Drude plasma energy and Young's modulus of crystals of the Cu3Au type

For 7 crystals of the Cu3Au type, the table gives the Drude plasma energy and Young's modulus as calculated with PBE in VASP.

| crystal | Drude plasma energy (eV) | Young's modulus (GPa) |
|---|---|---|
| Ag3Sn | 7.768 | 56 |
| TaCo3 | 4.263 | 349 |
| Co3Tc | 5.479 | 344 |
| TaRh3 | 5.445 | 384 |
| TaIr3 | 5.202 | 515 |
| FeNi3 | 5.871 | 249 |
| LaSn3 | 6.783 | 71 |

The highest Young's modulus belongs to TaIr3, with 515 GPa. At the other end, the Young's modulus of Ag3Sn is lowest, with 56 GPa. The data show a broad trend in which the Young's modulus is lower where the Drude plasma energy is higher. The tendency does not hold for TaRh3 and TaCo3. With a Drude plasma energy of 5.445 eV, TaRh3 exceeds TaCo3 (4.263 eV) in this respect, but its Young's modulus of 384 GPa is higher than that of TaCo3, which is 349 GPa.